Calculated band gap and effective electron mass for crystals that contain hafnium

The following table gives the band gap and effective electron mass of 6 crystals that contain hafnium. The values are results of GLLB-SC calculations carried out in GPAW. No relaxation was performed at this stage. The structures had already been relaxed with PBE+D3(BJ). Mean atomic masses were obtained from the formulae rather than computed.

```json
[
  {"crystal": "HfSnSe4", "structure": "C2/m", "band gap (eV)": 0.88, "electron mass (mₑ)": 0.63, "mean atomic mass (u)": 102},
  {"crystal": "ZrHfSe2S2", "structure": "P2/m", "band gap (eV)": 1.04, "electron mass (mₑ)": 0.48, "mean atomic mass (u)": 82},
  {"crystal": "ZrHfSeS3", "structure": "P3m1", "band gap (eV)": 1.16, "electron mass (mₑ)": 0.57, "mean atomic mass (u)": 74},
  {"crystal": "HfS2", "structure": "CdI2 type", "band gap (eV)": 1.81, "electron mass (mₑ)": 0.62, "mean atomic mass (u)": 81},
  {"crystal": "HfTi2GeO8", "structure": "Pmm2", "band gap (eV)": 4.33, "electron mass (mₑ)": 0.62, "mean atomic mass (u)": 40},
  {"crystal": "ZrHfSi2O8", "structure": "Amm2", "band gap (eV)": 5.79, "electron mass (mₑ)": 0.45, "mean atomic mass (u)": 38}
]
```

Sorting the table by band gap shows the mean atomic mass decreasing for the most part. The tendency fails for HfS2 relative to ZrHfSeS3: the band gap is larger for HfS2 (1.81 eV, as against 1.16 eV), whereas the mean atomic mass is higher (81 u, as against 74 u).

The band gap ranges from 0.88 eV for HfSnSe4 to 5.79 eV for ZrHfSi2O8. A mean band gap of 1.03 eV is found for the 3 crystals that contain selenium, and of 3.98 eV for the rest.